The minimum optical phonon frequency and Young's modulus of 18 crystals that contain silver, calculated at the PET-MAD-S 1.6 level with UPET 0.3.1, are listed in the table.

```
crystal            min. optical phonon at Γ (cm⁻¹)  Young's modulus (GPa)
K2AgAs (P6_3/mmc)                            35.58                  27.25
AlCuAg (P3m1)                                78.67                  93.33
LiAgH3 (R3c)                                144.74                  60.51
Ag2AuSn (P-3m1)                              39.43                  52.52
Cu2AgSb (P3m1)                               24.86                  34.08
BeAgSb (P6_3mc)                              33.40                  48.30
Cu5AgSn2 (Pm)                                70.12                  92.29
TiTaAl3Ag (Amm2)                            118.82                 195.68
Ti2Ag5F13 (C2/m)                             39.19                  43.48
AgMo3 (P2/m)                                 98.71                 202.36
HfAgGe (I4/mmm)                              67.29                 146.41
Ag4SbAs (P4mm)                               37.35                  21.55
CuAg2Sn (Pmmn)                               49.51                  64.16
NaAgF2 (P3m1)                                19.77                  28.70
Li4AgBr5 (I4/mmm)                            35.98                  41.35
Sc2CuAg (P4mm)                              116.59                  87.81
SrAgSeBr (P4/nmm)                            24.56                  35.69
K2AgI3 (P-3m1)                               28.26                  13.58
```

The highest minimum optical phonon frequency is found for LiAgH3 (144.74 cm⁻¹), the lowest for NaAgF2 (19.77 cm⁻¹). A broad positive correlation between Young's modulus and minimum optical phonon frequency is observed, with a higher Young's modulus mostly going together with a higher minimum optical phonon frequency. This tendency is not followed by HfAgGe and LiAgH3. Although the Young's modulus of HfAgGe is higher (146.41 GPa against 60.51 GPa), its minimum optical phonon frequency of 67.29 cm⁻¹ is lower than the 144.74 cm⁻¹ of LiAgH3.